### Calculated volume per atom, lattice parameter c and band gap for crystals of space group I4/mcm that contain tin

The table lists the volume per atom, lattice parameter c and band gap of 6 crystals of space group I4/mcm that contain tin, all calculated with PBEsol in Quantum ESPRESSO.

\begin{tabular}{lrrr}
\hline
crystal & volume per atom (Å³) & c (Å) & band gap (eV) \\
\hline
CoSn2 & 17.7 & 5.40 & 0.0 \\
MnSn2 & 18.8 & 5.32 & 0.0 \\
CaSnO3 & 12.5 & 8.13 & 2.3 \\
ZnSnO3 & 11.8 & 7.71 & 0.5 \\
RuSn2 & 19.2 & 5.71 & 0.0 \\
MgSnO3 & 11.9 & 7.85 & 1.6 \\
\hline
\end{tabular}

The lattice parameter c and the band gap broadly go together: crystals whose lattice parameter c is larger mostly have a larger band gap. CaSnO3 shows the largest lattice parameter c in the table (8.13 Å), MnSn2 the smallest (5.32 Å). Dividing the table by whether the crystals contain oxygen gives a mean lattice parameter c of 7.90 Å for the 3 that do and 5.48 Å for those that do not.